For 8 crystals that contain potassium, the elastic constant C11, minimum direct gap, volume per atom and Young's modulus were calculated at the PBEsol level in VASP. The results are tabulated below.

```json
[
  {"crystal": "K4HF3", "structure": "P4/mmm", "C11 (GPa)": 48.53, "minimum direct gap (eV)": 4.173, "volume per atom (Å³)": 19.3, "Young's modulus (GPa)": 40.8},
  {"crystal": "KYSn2O6", "structure": "P4/mmm", "C11 (GPa)": 301.57, "minimum direct gap (eV)": 2.231, "volume per atom (Å³)": 13.0, "Young's modulus (GPa)": 224.8},
  {"crystal": "K3AuO", "structure": "Pm-3m", "C11 (GPa)": 46.76, "minimum direct gap (eV)": 0.536, "volume per atom (Å³)": 28.2, "Young's modulus (GPa)": 31.7},
  {"crystal": "K3SF", "structure": "Pm-3m", "C11 (GPa)": 62.89, "minimum direct gap (eV)": 2.438, "volume per atom (Å³)": 25.0, "Young's modulus (GPa)": 39.6},
  {"crystal": "Rb2KNbO8", "structure": "I-42m", "C11 (GPa)": 77.57, "minimum direct gap (eV)": 2.994, "volume per atom (Å³)": 15.9, "Young's modulus (GPa)": 35.4},
  {"crystal": "KAuF6", "structure": "R-3m", "C11 (GPa)": 26.76, "minimum direct gap (eV)": 2.160, "volume per atom (Å³)": 15.4, "Young's modulus (GPa)": 18.8},
  {"crystal": "KAuF4", "structure": "I4/mcm", "C11 (GPa)": 31.42, "minimum direct gap (eV)": 2.369, "volume per atom (Å³)": 17.2, "Young's modulus (GPa)": 26.5},
  {"crystal": "K4HI3", "structure": "P4/mmm", "C11 (GPa)": 20.01, "minimum direct gap (eV)": 3.391, "volume per atom (Å³)": 39.8, "Young's modulus (GPa)": 16.3}
]
```

Crystals with a higher elastic constant C11 generally had a higher Young's modulus as well. The trend did not hold for Rb2KNbO8 compared with K4HF3. Although Rb2KNbO8 had the higher elastic constant C11 (77.57 GPa versus 48.53 GPa), its Young's modulus (35.4 GPa) was lower than that of K4HF3 (40.8 GPa).